The table below lists the mean nearest-neighbour distance and band gap of 16 crystals that contain lithium, calculated with r2SCAN in GPAW. The mean atomic mass needs no calculation of this kind, since it follows from the formula of each crystal.

| crystal | structure | mean nearest-neighbour distance (Å) | mean atomic mass (u) | band gap (eV) |
|---|---|---|---|---|
| CsLiI2 | P-3m1 | 3.31 | 98.41 | 4.018 |
| LiSnPb2 | Heusler | 3.27 | 135.01 | 0.000 |
| Ca2LiGa | Heusler | 3.24 | 39.20 | 0.000 |
| Li3TlTe3 | Pm-3m | 3.00 | 86.86 | 0.000 |
| BaLiAs | P-6m2 | 2.91 | 73.06 | 0.964 |
| Li2AgPb | F-43m | 2.90 | 82.24 | 0.000 |
| SrLi3InTe4 | P-43m | 2.88 | 81.52 | 1.483 |
| Li2AgSb | F-43m | 2.87 | 60.88 | 0.667 |
| LiMgAg2 | P4/mmm | 2.81 | 61.75 | 0.000 |
| Li2AuGe | F-43m | 2.68 | 70.87 | 0.000 |
| Li3Ge2 | P4/mbm | 2.61 | 33.22 | 0.000 |
| Li3As | P6_3/mmc | 2.55 | 23.94 | 1.061 |
| Li8Se3S | Pm-3m | 2.54 | 27.04 | 3.482 |
| LiCu2 | P6/mmm | 2.43 | 44.68 | 0.000 |
| LiCo2Ge | Heusler | 2.41 | 49.36 | 0.000 |
| LiInO2 | P-6m2 | 2.09 | 38.44 | 1.075 |

The mean nearest-neighbour distance ranges from 2.09 Å for LiInO2 to 3.31 Å for CsLiI2. As a rule, a larger mean nearest-neighbour distance goes with a higher mean atomic mass in this table, with some exceptions. Compare Ca2LiGa and Li2AuGe: the mean nearest-neighbour distance is larger for Ca2LiGa (3.24 Å, against 2.68 Å), but the mean atomic mass is lower (39.20 u, against 70.87 u). The mean nearest-neighbour distance is almost the same for LiSnPb2 and Ca2LiGa, 3.27 Å and 3.24 Å, while the mean atomic mass differs clearly, 135.01 u against 39.20 u.